The effective hole mass and minimum direct gap in the following table are calculated values. They were obtained with PBEsol in CP2K 2026.2 for 17 crystals that contain yttrium. The structures used here come from an earlier relaxation with r2SCAN, not with the method of the present calculations. Keep in mind that the mean atomic mass is given by the formula. It is not an output of the calculations.

| crystal | structure | mean atomic mass (u) | hole mass (mₑ) | minimum direct gap (eV) |
|---|---|---|---|---|
| LuYIn2O6 | Imm2 | 58.95 | 1.29 | 2.008 |
| Y3Sc3Ta2O14 | C2 | 44.89 | 1.72 | 3.728 |
| LuYSc2O6 | Imm2 | 44.98 | 1.07 | 3.314 |
| Y2Br3N | Ibam | 71.92 | 0.61 | 2.803 |
| YNbO4 | P2/c | 40.97 | 1.73 | 3.723 |
| Lu3Y3Ta2O14 | C2 | 62.61 | 1.69 | 3.641 |
| YTaNbInO8 | P2 | 50.46 | 1.86 | 3.406 |
| Y3Ta2Al3O14 | C2 | 42.43 | 2.40 | 3.589 |
| KYTi2O6 | Amm2 | 31.97 | 1.28 | 2.661 |
| YScTaNbO8 | P2 | 44.64 | 2.03 | 3.854 |
| LaYTaNbO8 | P2 | 52.47 | 2.09 | 3.694 |
| YNbO4 | C2/c | 40.97 | 1.77 | 3.794 |
| LaYSe3 | Pnma | 92.95 | 0.41 | 1.927 |
| YNbO4 | P-4m2 | 40.97 | 1.34 | 2.033 |
| LuYTaNbO8 | P2 | 55.48 | 1.75 | 3.728 |
| YScB2S6 | R-3 | 34.78 | 0.60 | 1.903 |
| LuYTa2O8 | P2 | 62.81 | 1.94 | 4.417 |

On the whole, the minimum direct gap rises with the effective hole mass: where the effective hole mass is larger, the minimum direct gap is mostly larger too. Y3Ta2Al3O14 and YNbO4 (C2/c) go against this tendency. The effective hole mass is 2.40 mₑ for Y3Ta2Al3O14 and 1.77 mₑ for YNbO4 (C2/c), so it is larger for Y3Ta2Al3O14, but the minimum direct gap of Y3Ta2Al3O14 is smaller: 3.589 eV compared with 3.794 eV. A further exception appears when YTaNbInO8 is compared with Y3Sc3Ta2O14. The effective hole mass of YTaNbInO8 is larger, at 1.86 mₑ versus 1.72 mₑ, while the minimum direct gap of YTaNbInO8 is smaller, at 3.406 eV versus 3.728 eV.